Logged here are 12 crystals of space group R3m that contain selenium with their effective electron mass, formation energy and band gap, computed at the PBEsol level using GPAW 26.7.0. No calculation was needed for the mean atomic mass, which is fixed by the formula.

| crystal | electron mass (mₑ) | mean atomic mass (u) | formation energy (eV/atom) | band gap (eV) |
|---|---|---|---|---|
| Cd5Te4Se | 0.050 | 115.1 | -0.407 | 0.366 |
| LaInTeSe | 0.676 | 115.1 | -1.144 | 0.484 |
| MgPbTeSe | 0.218 | 109.5 | -0.707 | 0.403 |
| Zn3CdTe3Se | 0.078 | 96.3 | -0.435 | 0.856 |
| TaCu3TeSe3 | 1.034 | 92.0 | -0.418 | 1.332 |
| NaSbTeSe | 0.144 | 87.8 | -0.533 | 0.782 |
| ZnCdSe2 | 0.067 | 83.9 | -0.594 | 0.634 |
| TaCu3Se3S | 1.109 | 80.1 | -0.520 | 1.571 |
| TaCu3SeS3 | 1.198 | 68.3 | -0.595 | 1.761 |
| MgZnSe2 | 0.126 | 61.9 | -0.922 | 1.573 |
| Be3CdSe3S | 0.760 | 51.1 | -0.720 | 2.529 |
| Na2Li2TeSe | 0.247 | 44.4 | -0.989 | 2.079 |

Where the band gap is larger, the mean atomic mass is mostly lower, though not in every case. Compare Zn3CdTe3Se and ZnCdSe2. Although Zn3CdTe3Se has the larger band gap (0.856 eV, with 0.634 eV for ZnCdSe2), its mean atomic mass is higher, at 96.3 u against 83.9 u. Taking only the 3 crystals that contain sulfur gives a mean band gap of 1.954 eV. The rest of the table gives 0.945 eV. The largest band gap in the table belongs to Be3CdSe3S (2.529 eV), and the smallest to Cd5Te4Se (0.366 eV).